**Point defects in crystals that contain germanium: distance to the site's neighbours and change in volume per atom**

Using the unnamed code with HSE12s, distance to the site's neighbours and change in volume per atom were computed for 8 point defects in crystals that contain germanium, and these values make up the table below.

\begin{tabular}{lrrrr}
\hline
crystal & crystal structure & defect & mean distance to neighbours (Å) & change in volume (\%) \\
\hline
TaGe2 & P6\_222 & Sb-doped, cell of 27 atoms & 2.85 & 1.7 \\
Ti4Co7Ge6 & Im-3m & 8.33\% Sb & 2.49 & 2.0 \\
Mo3Ge & Pm-3n & In-doped, cell of 32 atoms & 2.80 & 1.2 \\
SrNi2Ge & P6\_3/mmc & Pd-doped, cell of 32 atoms & 2.54 & 1.1 \\
V3Ge & Pm-3n & Sn-doped, cell of 32 atoms & 2.73 & 1.6 \\
Hf5Ge3 & P6\_3/mcm & Sb-doped, cell of 32 atoms & 2.98 & 1.1 \\
BaMgAgGe2 & I-4m2 & Zn-doped, cell of 45 atoms & 2.76 & 0.3 \\
CdGeP2 & I-42d & Te-doped, cell of 40 atoms & 2.77 & 1.1 \\
\hline
\end{tabular}

The distance to the site's neighbours ranges from 2.49 Å for Ti4Co7Ge6 with 8.33% Sb up to 2.98 Å for Sb-doped Hf5Ge3. Plotted against each other, distance to the site's neighbours and change in volume per atom would show no clear trend in this table. For Zn-doped BaMgAgGe2 the distance to the site's neighbours is 2.76 Å, for Te-doped CdGeP2 it is 2.77 Å, nearly equal. Their change in volume per atom, however, is 0.3 % and 1.1 % respectively.